We ran PBE calculations in VASP for 12 crystals of four elements. The table gives the resulting longitudinal speed of sound, volume per atom and density for each of them.

```
crystal,longitudinal speed of sound (km/s),volume per atom (Å³),density (g/cm³)
Hf2SiGeO8 (Cmmm),7.15,10.795,7.5
LaLuAl2O6 (R3),6.52,10.780,7.1
Al4GaAsP4 (Cm),6.92,21.376,2.9
MgAlGaSe4 (R3m),3.64,24.681,4.2
Ba3SrCl4F4 (I4mm),3.93,23.098,4.3
Mg4Te2SeS (P3m1),4.22,29.430,3.3
YSc2AlN4 (C2/m),8.68,11.712,4.6
YSc2AlN4 (P2/m),8.75,11.734,4.6
Cs2LaAgCl6 (Fm-3m),2.91,34.058,3.5
BaCaHf2O6 (Pmm2),5.80,14.405,7.3
GaIn2Sb2As (P3m1),3.71,32.071,5.3
KAuSeO6 (P312),4.25,15.396,4.9
```

Among these crystals, YSc2AlN4 (P2/m) has the highest longitudinal speed of sound, at 8.75 km/s, while Cs2LaAgCl6 has the lowest longitudinal speed of sound, at 2.91 km/s. There is a general tendency for a larger volume per atom to come with a lower longitudinal speed of sound, with some exceptions. An exception to this trend shows up with YSc2AlN4 (P2/m) and LaLuAl2O6. Although YSc2AlN4 (P2/m) has the larger volume per atom of the two (11.734 Å³ against 10.780 Å³), its longitudinal speed of sound is higher, at 8.75 km/s against 6.52 km/s.